The table lists the band gap and density of 10 crystals that contain potassium, calculated with PBEsol in Quantum ESPRESSO 7.5.

| crystal | structure | band gap (eV) | density (g/cm³) |
|---|---|---|---|
| KLaHf2O6 | Pmm2 | 3.6 | 7.6 |
| KBi2 | I4_1/amd | 0.0 | 7.2 |
| KZnAs | P-6m2 | 0.3 | 3.8 |
| K2GaAuCl6 | Fm-3m | 0.0 | 3.7 |
| K2TaCl6 | Fm-3m | 0.0 | 3.3 |
| KGaSO | Pmm2 | 0.0 | 3.2 |
| K2AgSbCl6 | Fm-3m | 1.1 | 3.0 |
| RbKCl2 | P4/mmm | 5.0 | 2.5 |
| K4BeP2 | R-3m | 1.2 | 1.7 |
| KLi3 | Fm-3m | 0.0 | 0.8 |

The values show no systematic dependence of the band gap on the density.

Measured band gaps are usually larger than those calculated with PBEsol.